### Crystals that contain phosphorus, with calculated band gaps

For 11 crystals that contain phosphorus, the band gaps were calculated with PBE0@PBE in GPAW and collected in the table below. Before these calculations, all structures had been relaxed using PBE. The column of mean atomic masses was obtained from the formulas, not from the calculations.

```
crystal           band gap (eV)  mean atomic mass (u)
Tl3PBr6 (Fm-3m)             1.8                112.35
GaInP2 (R3m)                1.8                 61.62
Ga2AsP (R3m)                2.1                 61.34
K4ZnP2 (R-3m)               2.2                 40.53
AlGa2As2P (P3m1)            2.2                 57.87
GaIn2P3 (Cmc2_1)            2.2                 65.38
AlIn2P3 (I-4m2)             2.6                 58.26
GaAlP2 (Cm)                 3.0                 39.66
Mg4PBr5 (P-62m)             3.5                 52.77
LiPS3 (C2/m)                3.6                 26.82
InPS4 (I-4)                 4.1                 45.67
```

Taken separately, the 5 crystals that contain gallium averaged 2.3 eV in band gap, while the others averaged 3.0 eV. The table showed a tendency for crystals of higher mean atomic mass to have a smaller band gap. The tendency did not hold for GaIn2P3 and Ga2AsP. With a higher mean atomic mass (65.38 u against 61.34 u), GaIn2P3 nevertheless had the larger band gap of the two (2.2 eV against 2.1 eV).